## Calculated substitution energy and maximum gap near the Fermi level for hafnium-doped crystals

The 8 hafnium-doped crystals in the table come with their substitution energy and maximum gap near the Fermi level. These are PBE results from Quantum ESPRESSO.

| crystal | crystal structure | defect | substitution energy (eV) | max. gap near the Fermi level (eV) |
|---|---|---|---|---|
| La2O3 | P-3m1 | Hf-doped, cell of 30 atoms | 1.97 | 3.77 |
| LiTaO3 | R3c | Hf-doped, cell of 40 atoms | 1.09 | 3.66 |
| YScInN3 | P3m1 | Hf-doped, cell of 24 atoms | −0.04 | 1.07 |
| Zr2SeO3 | Pmm2 | Hf-doped, cell of 24 atoms | −0.17 | 1.38 |
| Ba2ZrTiO6 | P4mm | Hf-doped, cell of 40 atoms | −0.38 | 2.39 |
| YSc2AlN4 | P2/m | Hf-doped, cell of 32 atoms | −1.23 | 0.32 |
| MgAlGaO4 | R3m | Hf-doped, cell of 28 atoms | −1.65 | 1.57 |
| LiBiF6 | R-3 | Hf-doped, cell of 32 atoms | −6.92 | 4.99 |

In these crystals, substitution energy and maximum gap near the Fermi level do not appear to be related in any clear way. The largest maximum gap near the Fermi level in the table belongs to Hf-doped LiBiF6, at 4.99 eV. The smallest belongs to Hf-doped YSc2AlN4, at 0.32 eV. No charged defects are considered. Each energy is for atoms exchanged with the pure elements.